# Computed band gap and lattice parameter a of crystals of space group P-42m that contain selenium

This entry collects band gap and lattice parameter a of 12 crystals of space group P-42m that contain selenium, each obtained with PBE in VASP 6.6.1.

| crystal | band gap (eV) | a (Å) |
|---|---|---|
| NaLi2CuMoSe4 | 0.000 | 6.2970 |
| Zn4TeSeO2 | 0.000 | 5.3666 |
| Zr2HfTiSe8 | 0.238 | 6.6204 |
| Zn2CdHgSe4 | 0.256 | 5.9502 |
| Zr3HfSe8 | 0.502 | 6.6076 |
| MgCd3Se2S2 | 1.180 | 6.0111 |
| NaLiTiCu2Se4 | 1.265 | 5.8273 |
| MgZn2CdSe2S2 | 1.467 | 5.7472 |
| Mg2ZnCdSe4 | 1.561 | 5.9945 |
| Sc2CdSe4 | 1.646 | 5.9713 |
| NaLi2ZrCuSe4 | 2.072 | 6.4142 |
| NaLi2HfCuSe4 | 2.247 | 6.4019 |

The lattice parameter a ranges from 5.3666 Å for Zn4TeSeO2 to 6.6204 Å for Zr2HfTiSe8. The band gap and the lattice parameter a show no clear relation in this table. Averaged over the 3 crystals that contain zirconium, the lattice parameter a is 6.5474 Å, compared with 5.9519 Å for the rest.